What follows are the calculated substitution energy, distance to the site's neighbours and change in volume per atom of 17 antimony-doped crystals that contain germanium. The method was PET-OMat-S, and the program was UPET 0.3.1.

```
crystal,crystal structure,defect,substitution energy (eV),mean distance to neighbours (Å),change in volume (%)
GeSnO4,Cmmm,"Sb-doped, cell of 24 atoms",1.0,2.04,4.237
Si6Ge5C,Pmm2,"Sb-doped, cell of 24 atoms",0.0,2.59,3.546
Si4GeC3,P-43m,"Sb-doped, cell of 32 atoms",2.4,2.26,2.567
Mg4GeSn,P4/mmm,"Sb-doped, cell of 24 atoms",0.0,2.99,2.521
Si2GeN4,Cc,"Sb-doped, cell of 28 atoms",3.2,1.99,2.475
CeCu2Ge2,I4/mmm,"Sb-doped, cell of 25 atoms",0.3,2.64,2.309
SiGe4Sn3,P3m1,"Sb-doped, cell of 32 atoms",-0.1,2.76,2.238
SiGeSnN4,Pm,"Sb-doped, cell of 28 atoms",2.6,2.00,2.110
SiGe,P-6m2,"Sb-doped, cell of 36 atoms",0.6,2.63,1.812
Pt2SiGe,Pmc2_1,"Sb-doped, cell of 32 atoms",0.8,2.79,1.810
Si5Ge2Sn,P3m1,"Sb-doped, cell of 32 atoms",0.8,2.62,1.769
Si2Ge,P3m1,"Sb-doped, cell of 36 atoms",0.9,2.59,1.414
ThNi2Ge2,I4/mmm,"Sb-doped, +0.75% biaxial strain in the (001) plane, cell of 25 atoms",0.2,2.61,1.310
Zn2Cd2SiGeS8,C2/m,"Sb-doped, cell of 56 atoms",0.2,2.69,1.292
Si5Ge3,P-43m,"Sb-doped, cell of 64 atoms",0.7,2.60,1.009
SiGe3Sn2N8,Pm,"Sb-doped, cell of 28 atoms",1.4,1.99,0.958
SiGeSn2,R3m,"Sb-doped, cell of 28 atoms",0.1,2.77,0.445
```

Split the table in two. The 3 crystals that contain nitrogen average 1.99 Å in distance to the site's neighbours, and the remaining ones average 2.61 Å. As a rule, the substitution energy is lower where the distance to the site's neighbours is larger. Sb-doped Pt2SiGe and Sb-doped Si6Ge5C break the pattern. The distance to the site's neighbours of Sb-doped Pt2SiGe, 2.79 Å, is larger than the 2.59 Å of Sb-doped Si6Ge5C. Even so, its substitution energy is higher: 0.8 eV against 0.0 eV.